## Distance to the site's neighbours and change in volume per atom of point defects in crystals that contain oxygen

The following table collects calculated values of the distance to the site's neighbours and change in volume per atom for 10 point defects in crystals that contain oxygen. Each value was obtained with PET-OMat-S, as implemented in UPET.

```
crystal   crystal structure                                            defect  mean distance to neighbours (Å)  change in volume (%)
TiSiO4                F-43m                        Ga-doped, cell of 24 atoms                            1.823                   4.4
SnSiO4                 Cmmm  6.25% F, +0.8% biaxial strain in the (001) plane                            1.862                   0.6
Ta2O5                  Cmmm                                          8.33% Mo                            1.992                   0.0
Mg2Zn3O5               Imm2                        Ni-doped, cell of 30 atoms                            1.998                  -0.2
Na3SbO4                P2/c                                           6.25% N                            2.029                   1.0
GeO2                 rutile                         F-doped, cell of 24 atoms                            2.089                   2.1
ZnAlGaO4               Imma                        Au-doped, cell of 28 atoms                            2.165                   3.3
CaCO3                  R-3c                                          16.7% Cu                            2.196                  -4.3
LiInO                P4/mmm                        Hg-doped, cell of 24 atoms                            2.589                   0.7
CaWO4                I4_1/a                                            25% Ba                            2.685                   7.4
```

The change in volume per atom ranges from -4.3 % for CaCO3 with 16.7% Cu to 7.4 % for CaWO4 with 25% Ba. Knowing the distance to the site's neighbours of a crystal in this table says little about its change in volume per atom. The distance to the site's neighbours hardly separates Au-doped ZnAlGaO4 (2.165 Å) from CaCO3 with 16.7% Cu (2.196 Å). The change in volume per atom does, with 3.3 % against -4.3 %.